**Calculated maximum atomic spin moments for crystals that contain molybdenum**

The table lists the maximum atomic spin moments of 9 crystals that contain molybdenum, calculated with PBEsol in SIESTA 5.4.2. Unlike the other values, the mean atomic mass comes directly from the formula.

```
crystal     structure  mean atomic mass (u)  max. spin moment of an atom (μB)
Hf2MoC3        P6_3mc                    81                              0.20
Co7W3Mo3          R3m                    96                              0.93
Al2FeMo3         P4mm                    66                              0.96
In4Mo            Immm                   111                              1.08
MoSnO4         I4_1md                    46                              1.51
MnMoN2          P-6m2                    45                              2.25
CrMoSb4          P2/m                   106                              2.65
FeMo4Se8        F-43m                    82                              3.42
ZrMn2Ru4Mo       R-3m                    88                              3.49
```

ZrMn2Ru4Mo and Hf2MoC3 mark the two ends of the range in maximum atomic spin moment, with 3.49 μB and 0.20 μB. Across these crystals, the maximum atomic spin moment varies without a clear dependence on the mean atomic mass. With mean atomic masses of 81 u and 82 u, Hf2MoC3 and FeMo4Se8 are close in mean atomic mass. Their maximum atomic spin moments, 0.20 μB and 3.42 μB, differ clearly.